Below are the gap between filled and empty levels and maximum atomic spin moment of 13 point defects in crystals that contain nitrogen. Each value comes from an r2SCAN calculation carried out in the unnamed plane-wave code. The crystal structures had been relaxed beforehand with a different method, PBE.

```
crystal     crystal structure                                      defect  gap between filled and empty levels (eV)  max. spin moment of an atom (μB)
InN                  wurtzite                In vacancy, cell of 35 atoms                                      0.00                             0.644
Sc3AlGa2N6                 Cm                   S-doped, cell of 36 atoms                                      0.00                             0.098
TaAlN2O                    Cc                  Ti-doped, cell of 30 atoms                                      0.54                             0.553
Si3Ge3N8                   Pm  Si vacancy (site 2 of 3), cell of 41 atoms                                      0.76                             0.658
YSc2Al3N6                  Cm  Al vacancy (6-fold site), cell of 23 atoms                                      0.55                             0.254
YSc2In2N5                Immm                                       4% Si                                      0.42                             0.239
Zn2GeSnN4                  Pc  Zn vacancy (site 2 of 2), cell of 31 atoms                                      0.00                             0.354
SnPN3                    Amm2                 P vacancy, cell of 29 atoms                                      0.31                             1.048
YAlGaN3                    Cm                  Zn-doped, cell of 36 atoms                                      0.00                             0.269
Li2PNO6                   R32                                    7.14% Pt                                      0.00                             0.808
ScIn2N3                Cmc2_1                Sc vacancy, cell of 23 atoms                                      0.26                             0.629
ZnAl6SiN8                  Pm   N vacancy (site 6 of 6), cell of 31 atoms                                      0.83                             0.083
Mg3BN3               P6_3/mmc                  Zn-doped, cell of 56 atoms                                      0.00                             0.121
```

For these crystals, there is no evident connection between the maximum atomic spin moment and the gap between filled and empty levels.